# Table of mean nearest-neighbour distance and minimum direct gap for crystals of three elements

PBEsol calculations in VASP 6.6.1 give the mean nearest-neighbour distance and minimum direct gap of the 9 crystals of three elements listed here.

```json
[
  {"crystal": "Al4GaN5", "structure": "Imm2", "mean nearest-neighbour distance (Å)": 1.8970, "minimum direct gap (eV)": 3.087},
  {"crystal": "AuAsO2", "structure": "R-3m", "mean nearest-neighbour distance (Å)": 2.0672, "minimum direct gap (eV)": 1.632},
  {"crystal": "AlGa7N8", "structure": "P-4m2", "mean nearest-neighbour distance (Å)": 1.9370, "minimum direct gap (eV)": 1.940},
  {"crystal": "SiTe2O6", "structure": "P2_1/c", "mean nearest-neighbour distance (Å)": 1.8159, "minimum direct gap (eV)": 3.660},
  {"crystal": "ZrHfSe4", "structure": "Pmmn", "mean nearest-neighbour distance (Å)": 2.6602, "minimum direct gap (eV)": 0.148},
  {"crystal": "BaZrO3", "structure": "P6_3/mmc", "mean nearest-neighbour distance (Å)": 2.2289, "minimum direct gap (eV)": 3.071},
  {"crystal": "YTaO4", "structure": "I4_1/a", "mean nearest-neighbour distance (Å)": 1.9590, "minimum direct gap (eV)": 4.596},
  {"crystal": "Ti3N2O3", "structure": "Cmcm", "mean nearest-neighbour distance (Å)": 1.9535, "minimum direct gap (eV)": 1.570},
  {"crystal": "TaCuS3", "structure": "Pnma", "mean nearest-neighbour distance (Å)": 2.2652, "minimum direct gap (eV)": 0.342}
]
```

As a rule, where the mean nearest-neighbour distance is larger, the minimum direct gap is smaller. Compare BaZrO3 with Ti3N2O3: mean nearest-neighbour distance 2.2289 Å against 1.9535 Å, minimum direct gap 3.071 eV against 1.570 eV. The mean nearest-neighbour distance of BaZrO3 is larger, and still its minimum direct gap is larger. The mean nearest-neighbour distance hardly differs between YTaO4 (1.9590 Å) and Ti3N2O3 (1.9535 Å), while the minimum direct gap does (4.596 eV against 1.570 eV).